**Computed density of states near the Fermi level and change in volume per atom across point defects in crystals that contain tungsten**

Below are 8 point defects in crystals that contain tungsten with their density of states near the Fermi level and change in volume per atom. Each value was computed in the unnamed code at the PBEsol level.

| crystal | crystal structure | defect | DOS within 0.4 eV of the Fermi level (states/eV per atom) | change in volume (%) |
|---|---|---|---|---|
| W5Si6Ge4 | Cm | Sb-doped, cell of 30 atoms | 0.2 | 1.778 |
| W2B | I4/mcm | Hf-doped, cell of 24 atoms | 0.5 | 1.256 |
| WC | Immm | Cl-doped, −1.5% biaxial strain in the (110) plane, cell of 32 atoms | 0.5 | 3.578 |
| W | Pm-3n | 6.25% Ti | 0.5 | -0.181 |
| Hf3W3Sb2 | R32 | 12.5% Ge | 0.6 | -0.796 |
| Rh3W | P6_3/mmc | Mo-doped, cell of 24 atoms | 0.7 | -0.080 |
| TiTaW2 | P2/m | 12.5% Bi | 0.9 | 3.227 |
| Ta15W | Pm-3m | Zr-doped, cell of 32 atoms | 1.2 | 0.640 |

The density of states near the Fermi level and the change in volume per atom show no clear relation in this table. Of all entries, Zr-doped Ta15W shows the highest density of states near the Fermi level, 1.2 states/eV per atom. At the other end is Sb-doped W5Si6Ge4, with 0.2 states/eV per atom.